Calculated distance to the site's neighbours, change in volume per atom and substitution energy of gallium-doped crystals

Listed below are 10 gallium-doped crystals together with their distance to the site's neighbours, change in volume per atom and substitution energy, as calculated with PBEsol in VASP.

| crystal | crystal structure | defect | mean distance to neighbours (Å) | change in volume (%) | substitution energy (eV) |
|---|---|---|---|---|---|
| CsRbSnI6 | F-43m | Ga-doped, cell of 36 atoms | 2.775 | -1.863 | 0.7 |
| SrYPb6 | Fm-3m | Ga-doped, cell of 32 atoms | 3.374 | -1.126 | 0.2 |
| Hf4Al3 | P6/mmm | Ga-doped, cell of 28 atoms | 2.905 | -0.370 | -0.3 |
| Sc2Al | P6_3/mmc | Ga-doped, cell of 36 atoms | 3.051 | -0.364 | -0.5 |
| Al2Cu | P-3m1 | Ga-doped, cell of 27 atoms | 2.765 | 0.012 | 0.1 |
| Al2Pt | antifluorite | Ga-doped, cell of 24 atoms | 2.568 | 0.044 | 0.4 |
| PtSi | Pnma | Ga-doped, cell of 32 atoms | 2.649 | 0.293 | -0.2 |
| ZnCu2SiSe4 | I-4 | Ga-doped, cell of 32 atoms | 2.413 | 0.601 | -0.2 |
| SiPbC2 | P3m1 | Ga-doped, cell of 36 atoms | 2.110 | 0.740 | 1.0 |
| Si3Sn3N8 | C2 | Ga-doped, cell of 28 atoms | 1.979 | 1.321 | 2.2 |

As a rule, crystals with a larger distance to the site's neighbours tend to have a smaller change in volume per atom, though the tendency is not strict. Compare Ga-doped Sc2Al with Ga-doped CsRbSnI6. Although Ga-doped Sc2Al has the larger distance to the site's neighbours (3.051 Å versus 2.775 Å), its change in volume per atom of -0.364 % is larger than that of Ga-doped CsRbSnI6, which is -1.863 %. Defect energies are for neutral defects, with atoms exchanged with the pure elements.